We calculate densities for 12 crystals that contain oxygen with PBE, using VASP, and list them below. The mean atomic mass is not a calculated result. It follows from the formula. PBE usually gives volumes slightly larger than measured ones, and so densities slightly too low.

| crystal | structure | mean atomic mass (u) | density (g/cm³) |
|---|---|---|---|
| SiO2 | I-42d | 20 | 2.14 |
| CaO3 | P6/mmm | 22 | 1.71 |
| SnO3 | Fm-3m | 42 | 7.06 |
| GdO4 | P-43m | 44 | 5.68 |
| Be3PbO | Pm-3m | 50 | 7.14 |
| TaAlO3 | R-3c | 51 | 7.23 |
| GeSn2O2 | I4/mmm | 68 | 6.55 |
| LiPb2O3 | P6/mmm | 78 | 6.89 |
| SrHfO | Pmmm | 94 | 7.55 |
| TaW3O4 | Im-3m | 100 | 14.60 |
| In6O | P-62m | 101 | 6.49 |
| La2Hf2O | P4/mmm | 130 | 9.73 |

The highest density belongs to TaW3O4 (14.60 g/cm³), the lowest to CaO3 (1.71 g/cm³). A higher density mostly goes with a higher mean atomic mass.

Not every pair follows the rule. The density of TaAlO3 is higher than that of In6O, 7.23 g/cm³ against 6.49 g/cm³, yet its mean atomic mass, 51 u, is lower than that of In6O, 101 u. Density is mean atomic mass over volume per atom. The atoms of In6O are heavier than those of TaAlO3, but they also take up more room, 25.76 Å³ against 11.75 Å³. That is why In6O ends up less dense.